The table lists the band gap, electron affinity and ionisation energy of 14 films with (10-10) faces. All values were calculated with PBE in CP2K. The crystal structures were relaxed beforehand with PBEsol.

| crystal | crystal structure | film | band gap (eV) | electron affinity (eV) | ionisation energy (eV) |
|---|---|---|---|---|---|
| LuF3(10-10) | P-3m1 | 6.7 Å | 6.84 | 2.0 | 8.9 |
| LiBr(10-10) | wurtzite | 14.3 Å | 4.89 | 2.2 | 7.1 |
| Sc2Al3InN6(10-10) | P31m | 9.8 Å | 2.12 | 2.2 | 4.3 |
| MgO(10-10) | wurtzite | 11.4 Å | 2.67 | 2.5 | 5.2 |
| BN(10-10) | wurtzite | 8.8 Å | 3.77 | 2.7 | 6.4 |
| ScAlN2(10-10) | R-3m | 3.5 Å | 1.66 | 2.7 | 4.4 |
| AlN(10-10) | wurtzite | 10.8 Å | 2.76 | 3.0 | 5.7 |
| Sc2InN3(10-10) | P-3m1 | 8.4 Å | 0.25 | 3.5 | 3.7 |
| ZnS(10-10) | wurtzite | 9.8 Å | 2.36 | 3.6 | 5.9 |
| GaN(10-10) | wurtzite | 5.5 Å | 1.93 | 3.8 | 5.7 |
| ZrCdN2(10-10) | R-3m | 3.8 Å | 0.21 | 4.2 | 4.4 |
| TiSiC2(10-10) | P6_3mc | 8.4 Å | 0.65 | 4.4 | 5.0 |
| CuScO2(10-10) | R-3m | 5.5 Å | 0.80 | 4.4 | 5.2 |
| Cd3Hg3TeSe2S3(10-10) | P31m | 12.8 Å | 0.80 | 4.7 | 5.5 |

At one end of the ionisation energy column stands LuF3(10-10) with 8.9 eV. At the other end stands Sc2InN3(10-10) with 3.7 eV. Where the band gap is larger, the ionisation energy is mostly higher too. Sc2Al3InN6(10-10) and CuScO2(10-10) go against this. Although Sc2Al3InN6(10-10) has the larger band gap of the two (2.12 eV and 0.80 eV), its ionisation energy of 4.3 eV is lower than the 5.2 eV of CuScO2(10-10). Of the crystals listed, 4 contain scandium. Their mean ionisation energy is 4.4 eV, while the remaining crystals average 6.0 eV.